**Results for crystals of space group I4mm that contain oxygen: volume per atom, formation energy and maximum atomic spin moment**

The volume per atom, formation energy and maximum atomic spin moment of 14 crystals of space group I4mm that contain oxygen were computed in VASP at the PBE+U level and are listed here. No calculation enters the mean atomic mass, which the formula alone fixes.

```
crystal	volume per atom (Å³)	formation energy (eV/atom)	mean atomic mass (u)	max. spin moment of an atom (μB)
SrLa2Fe2O7	13.2	-2.88	49.09	4.2
Ba3VFeO7	14.7	-2.69	52.56	4.2
Ba3MnRuO7	14.7	-2.47	56.67	3.7
Ba3VMnO7	14.3	-2.76	52.49	3.6
Sr3MnRuO7	13.2	-2.51	44.24	3.5
Ca3MnRuO7	12.1	-2.51	32.35	3.3
Sr3CrMoO7	13.7	-2.78	43.57	2.9
Sr3CoRuO7	13.5	-2.35	44.57	2.9
Ba3CrRuO7	14.5	-2.54	56.42	2.8
Sr2LuV2O7	12.8	-3.08	47.01	1.8
Sr3VNiO7	13.0	-2.56	40.37	1.4
Ca3NiIrO7	12.5	-2.16	40.26	1.4
Sr3VSnO7	14.0	-2.83	45.38	1.0
Sr2VBiO6	16.2	-2.55	53.12	0.0
```

Replacing one element by the next heavier one in its group raises the maximum atomic spin moment each time: Ca3MnRuO7 3.3 μB, Sr3MnRuO7 3.5 μB, Ba3MnRuO7 3.7 μB. In this table, the maximum atomic spin moment and the mean atomic mass show no clear relation. For the rest of the table the mean maximum atomic spin moment is 2.2 μB, compared with 3.6 μB for the 4 crystals that contain barium.